**Calculated birefringence and minimum direct gap for crystals of two elements**

Below you'll find birefringence and minimum direct gap for 9 crystals of two elements. These are calculated values (r2SCAN+D3(BJ), run in the unnamed code).

| crystal | structure | birefringence, extraordinary less ordinary index | minimum direct gap (eV) |
|---|---|---|---|
| La2Se3 | P-3m1 | -0.0310 | 2.207 |
| GeO2 | rutile | 0.0811 | 2.605 |
| La2S3 | P-3m1 | -0.0360 | 2.650 |
| ZnS | P6_3mc | 0.0125 | 2.813 |
| TiO2 | I4_1/amd | -0.0926 | 2.877 |
| La2O3 | P-3m1 | -0.0261 | 4.346 |
| ZrO2 | P4_2/nmc | -0.1240 | 4.719 |
| AlN | wurtzite | 0.0470 | 4.963 |
| MgO | rock salt | 0.0000 | 5.835 |

I don't see any clear relation between the minimum direct gap and the birefringence in this table.